# Computed ionisation energy, electron affinity and minimum direct gap across films with (110) faces

For 9 films with (110) faces, the table gives ionisation energy, electron affinity and minimum direct gap. The values come from PBE calculations that I run in VASP.

```
crystal	crystal structure	film	ionisation energy (eV)	electron affinity (eV)	minimum direct gap (eV)
BN(110)	zinc blende	11.5 Å	6.66	4.188	2.933
CdSe(110)	–	13 Å, Se at the surface	5.71	4.594	1.111
Cd2As2O7(110)	C2/m	16.7 Å	7.26	5.508	1.951
GaCuSe2(110)	I-42d	4.0 Å	5.57	3.779	1.822
CsRbGeF6(110)	F-43m	6.4 Å	8.01	2.028	5.989
LiBiI4(110)	Imma	6.3 Å	6.31	4.055	2.257
InAs(110)	zinc blende	4.4 Å	5.10	3.613	1.525
Si7Se2S12(110)	–	14 Å, Se at the surface	6.34	4.205	2.185
SiC(110)	zinc blende	12.3 Å, H-capped	5.07	3.248	1.821
```

As a rule, though not a strict one, a crystal with a higher ionisation energy also has a larger minimum direct gap. CdSe(110) and SiC(110) go against this: CdSe(110) has the higher ionisation energy (5.71 eV against 5.07 eV), yet its minimum direct gap is smaller, 1.111 eV against 1.821 eV. One more counterexample involves LiBiI4(110) and Cd2As2O7(110). For LiBiI4(110) the ionisation energy is 6.31 eV, and for Cd2As2O7(110) it is 7.26 eV, so Cd2As2O7(110) has the higher ionisation energy, but the minimum direct gap of Cd2As2O7(110) (1.951 eV) is smaller than that of LiBiI4(110) (2.257 eV). CdSe(110) has the smallest minimum direct gap, 1.111 eV, and CsRbGeF6(110) the largest, 5.989 eV.